Calculated volume per atom and density, crystals that contain oxygen

I computed volume per atom and density for 11 crystals that contain oxygen with SevenNet-l3i5, using SevenNet. The results are in the table.

| crystal | volume per atom (Å³) | density (g/cm³) |
|---|---|---|
| ZrAl2PbO6 (I-42m) | 10.593 | 7.0 |
| Sr2NiWO6 (Fm-3m) | 12.857 | 6.6 |
| Sr2RhO4 (I4/mmm) | 14.182 | 5.7 |
| ZrSnPb2O6 (P4mm) | 14.708 | 8.1 |
| KNbO3 (R-3) | 15.879 | 3.8 |
| Nb2SnPb3O9 (P-3m1) | 15.987 | 7.4 |
| LuScSi2O7 (C2/c) | 12.277 | 4.8 |
| BaCaZr2O6 (Imm2) | 14.456 | 5.2 |
| Sc2SnO5 (Pnma) | 15.460 | 3.9 |
| NaLaHf2O6 (Amm2) | 13.965 | 7.3 |
| BaCa2PbO (P4/mmm) | 27.385 | 5.3 |

I find no clear relation between the volume per atom and the density in this table. I compute density as mean atomic mass over volume per atom. In u and Å³, a factor of 1.6605 converts the result to g/cm³. The volume per atom hardly differs between ZrSnPb2O6 (14.708 Å³) and BaCaZr2O6 (14.456 Å³). The density does: 8.1 g/cm³ against 5.2 g/cm³.